Crystals that contain arsenic: calculated maximum zone-centre phonon frequency without LO shift, shear modulus and minimum optical phonon frequency

For this exercise we took 13 crystals that contain arsenic and calculated their maximum zone-centre phonon frequency without LO shift, shear modulus and minimum optical phonon frequency with PET-MAD-S 1.6, using UPET. The results are in the table.

```
crystal	structure	max. phonon at Γ, no LO shift (cm⁻¹)	shear modulus (GPa)	min. optical phonon at Γ (cm⁻¹)
Hg3As2	Pn-3m	129	6.92	-49
In5SbAs3P	R3m	312	24.22	30
Ga4InSb3As2	R3m	254	29.59	32
K2AgAs	P6_3/mmc	149	11.08	36
In3SbAsP	P3m1	301	24.09	38
Al4Ga2Sb5As	Cm	343	29.52	48
GaInAs2	P3m1	242	31.66	54
Al2AsP	P2_1/m	470	38.70	54
MgSiAs2	Pna2_1	400	30.97	66
TaNbSbAs	Cm	264	79.15	89
HfMoAs4	Cm	258	65.07	97
ScGaAsN	P3m1	527	41.00	119
Al4AsP3	P-43m	421	45.08	126
```

When we sorted the crystals by shear modulus, the minimum optical phonon frequency mostly rose along with it: where the shear modulus was higher, the minimum optical phonon frequency was usually higher too. The trend did not hold for every pair. In5SbAs3P had the higher shear modulus (24.22 GPa against 11.08 GPa), yet its minimum optical phonon frequency (30 cm⁻¹) was lower than that of K2AgAs (36 cm⁻¹).

Likewise, Ga4InSb3As2 had a higher shear modulus than In3SbAsP (29.59 GPa versus 24.09 GPa). Its minimum optical phonon frequency, however, was lower: we obtained 32 cm⁻¹ for Ga4InSb3As2 and 38 cm⁻¹ for In3SbAsP. Of all the crystals, TaNbSbAs had the highest shear modulus (79.15 GPa), while Hg3As2 had the lowest (6.92 GPa). Some frequencies in the table came out negative. By convention, these represented imaginary frequencies, which meant the structure could not remain stable as it was.